Table of electron affinity and minimum direct gap for films with (001) faces

This table holds calculated electron affinity and minimum direct gap for 9 films with (001) faces. The method is PBEsol+D3(BJ), the program GPAW 26.7.0. These calculations use structures previously relaxed with PBE.

```
crystal         crystal structure                    film  electron affinity (eV)  minimum direct gap (eV)
SnSe2(001)                  Fd-3m                  11.1 Å                     5.3                      0.2
Sn(001)                   diamond        10.0 Å, H-capped                     4.5                      0.4
KNaTe(001)                   Pnma                  18.7 Å                     1.8                      1.8
CsI3(001)                    Pnma                  15.7 Å                     4.2                      1.9
Mg2ZnSnO4(001)                  –  9 Å, Sn at the surface                     2.8                      2.4
MgZnO2(001)                     –  9 Å, Zn at the surface                     3.4                      2.6
CaO(001)                rock salt                  19.4 Å                     1.1                      3.1
MgSiO3(001)                  C2/c                   5.0 Å                     2.6                      3.2
MgO(001)                rock salt                   8.5 Å                     1.7                      3.6
```

In most cases, the crystals with the larger minimum direct gap have the smaller electron affinity. One exception is MgZnO2(001). Its minimum direct gap is larger than that of KNaTe(001), 2.6 eV against 1.8 eV, but its electron affinity is larger, 3.4 eV against 1.8 eV. Averaged over the 5 crystals that contain oxygen, the minimum direct gap is 3.0 eV, against 1.1 eV for the others. At 3.6 eV, the minimum direct gap of MgO(001) is the largest in the table. At 0.2 eV, that of SnSe2(001) is the smallest.